## Crystals of space group Pnna: density and lattice parameter a

For 7 crystals of space group Pnna, the density and lattice parameter a were calculated with PBEsol using VASP, and the results are collected in the table below. Whereas the other quantities were calculated, the mean atomic mass is fixed by the chemical formula.

```
crystal,density (g/cm³),mean atomic mass (u),a (Å)
GaCl2,2.96,46.9,7.070
NbSbO4,5.70,46.4,5.564
MoO3,4.36,36.0,5.558
WSnO4,7.46,61.1,5.580
K2Hf2O5,6.43,57.2,5.781
WSiO4,5.91,46.0,5.310
WPbO4,8.98,75.8,5.648
```

On the whole, the mean atomic mass is higher where the density is higher. Compared with GaCl2, WSiO4 has the higher density (5.91 g/cm³ against 2.96 g/cm³) and nevertheless the lower mean atomic mass (46.0 u against 46.9 u), contrary to the tendency. The volume per atom of GaCl2 is 26.3 Å³, compared with 12.9 Å³ for WSiO4. This alone explains why GaCl2 is the less dense of the two despite its heavier atoms, since density is obtained by dividing the mean atomic mass by the volume per atom. Separating the 3 crystals that contain tungsten from the remainder gives mean values of the density of 7.45 g/cm³ and 4.86 g/cm³, respectively. The highest density in the table belongs to WPbO4, at 8.98 g/cm³, while the lowest is that of GaCl2, at 2.96 g/cm³.